### Calculated effective electron mass and band gap of crystals that contain aluminium

The effective electron mass and band gap of 14 crystals that contain aluminium were computed with SIESTA, using AM05, and are shown in the following table. The calculations used structures that had first been relaxed with PBE.

| crystal | electron mass (mₑ) | band gap (eV) |
|---|---|---|
| LaLuAl2O6 (I-42m) | 0.73 | 3.799 |
| LaYAl2O6 (I-42m) | 0.63 | 3.606 |
| AlGaO3 (R3) | 0.31 | 3.522 |
| YAl4Ga2InO12 (R3) | 0.31 | 2.714 |
| Sc3AlGa2N6 (P3m1) | 0.27 | 2.581 |
| LaAl2BiO6 (I-42m) | 0.30 | 2.468 |
| Y3Al2BN6 (P3m1) | 0.26 | 1.697 |
| Al4AsP3 (P-43m) | 0.30 | 1.201 |
| Al4GaSb5 (I-4) | 0.07 | 1.020 |
| Al3SbAs2 (Pm) | 0.13 | 0.958 |
| AlGaInN3 (P3m1) | 0.14 | 0.867 |
| Al3Sb2As (P-4m2) | 0.12 | 0.797 |
| Al3B2As3P2 (R3m) | 0.37 | 0.670 |
| AlGa2In3N6 (Cm) | 0.09 | 0.609 |

The effective electron mass ranges from 0.07 mₑ for Al4GaSb5 to 0.73 mₑ for LaLuAl2O6. There is a tendency for the band gap to be larger when the effective electron mass is larger. One exception is Al3B2As3P2. Its effective electron mass is larger than that of Y3Al2BN6 (0.37 mₑ against 0.26 mₑ), and still its band gap, at 0.670 eV, is smaller than that of Y3Al2BN6, at 1.697 eV. The 3 crystals that contain lanthanum have a mean effective electron mass of 0.55 mₑ. For the others, the mean is 0.22 mₑ.